Values of shear modulus, mean nearest-neighbour distance and Debye temperature in crystals that contain silver

Here we report calculated shear modulus, mean nearest-neighbour distance and Debye temperature for 10 crystals that contain silver. All values come from EAM calculations run in LAMMPS 22 Jul 2025.

```
crystal             shear modulus (GPa)  mean nearest-neighbour distance (Å)  elastic Debye temperature (K)
Cu3AgPt2 (Amm2)                   45.94                                2.622                         253.50
Co2CuAg (P2/m)                    42.73                                2.625                         306.99
AgAuPd2 (Pmm2)                    39.51                                2.791                         228.51
AlCuAg2 (C2/c)                    38.86                                2.756                         293.37
Ag3Au2Pt (C2)                     37.39                                2.817                         205.86
NiCu7Ag2Pt2 (Pmm2)                37.11                                2.570                         252.39
Ag6AuPd (P4/mmm)                  35.54                                2.854                         227.07
Cu3Ag3Pt (Cmcm)                   35.15                                2.630                         238.48
Co2Cu2Ag (C2/m)                   31.25                                2.574                         266.01
Al5Ag (P2/m)                      27.09                                2.855                         340.36
```

The Debye temperature ranges from 205.86 K for Ag3Au2Pt to 340.36 K for Al5Ag. The mean nearest-neighbour distance and the Debye temperature do not appear to be related in any systematic way here. Ag6AuPd (2.854 Å) and Al5Ag (2.855 Å) match closely in mean nearest-neighbour distance. Their Debye temperature, however, is 227.07 K and 340.36 K, respectively.